Listed below are 11 crystals that contain phosphorus with their density, mean nearest-neighbour distance and band gap, calculated in SIESTA at the vdW-DF-C09 level.

```
crystal,structure,density (g/cm³),mean nearest-neighbour distance (Å),band gap (eV)
YAl3P4,Cm,2.6,2.422,1.50
BP,zinc blende,2.9,1.977,1.25
CuSi2P3,Imm2,3.3,2.245,0.00
LiZnP,half-Heusler,3.7,2.475,1.28
Al2CuPSe2,I-4m2,3.9,2.401,1.03
GaP,wurtzite,4.0,2.375,1.27
In4BP5,Cm,4.6,2.338,0.24
SiPbP2,R3m,4.8,2.370,0.00
BaNi2P2,I4/mmm,5.9,2.458,0.00
BaPd2P2,P4/mmm,6.9,2.643,0.00
WP,WC type,12.3,2.459,0.00
```

- Ordering the crystals by band gap shows that the density is generally lower where the band gap is larger.
- GaP and CuSi2P3 depart from this tendency. The band gap of GaP is larger (1.27 eV against 0.00 eV), but its density is higher (4.0 g/cm³ against 3.3 g/cm³).
- LiZnP and BP form another exception. Of the two, LiZnP has the larger band gap, 1.28 eV against 1.25 eV, but its density of 3.7 g/cm³ is higher than the 2.9 g/cm³ of BP.